Computed volume per atom and density of crystals of space group P6/mmm

For this part of the report, 7 crystals of space group P6/mmm were calculated with PBE in VASP, and their volume per atom and density are given in the table.

| crystal | volume per atom (Å³) | density (g/cm³) |
|---|---|---|
| AlIn | 23.57 | 5.00 |
| NaAl2Rh3 | 17.15 | 6.22 |
| Ca3TiN | 32.86 | 1.84 |
| Al3Sb2P | 26.12 | 3.77 |
| Y3B2 | 21.43 | 4.47 |
| ZnCl4 | 49.59 | 1.39 |
| Mg4Se | 34.99 | 1.67 |

Of all the crystals in the table, ZnCl4 had the largest volume per atom (49.59 Å³), and NaAl2Rh3 had the smallest volume per atom (17.15 Å³). When the crystals were compared, those with a higher density mostly had a smaller volume per atom.

AlIn and Y3B2 went against this. With 5.00 g/cm³, AlIn had a higher density than Y3B2, which had 4.47 g/cm³. Even so, the volume per atom of AlIn, 23.57 Å³, was larger than that of Y3B2, 21.43 Å³. Even with a larger volume per atom, AlIn ended up denser than Y3B2. The reason was the mean atomic mass, which was 71 u for AlIn and only 58 u for Y3B2.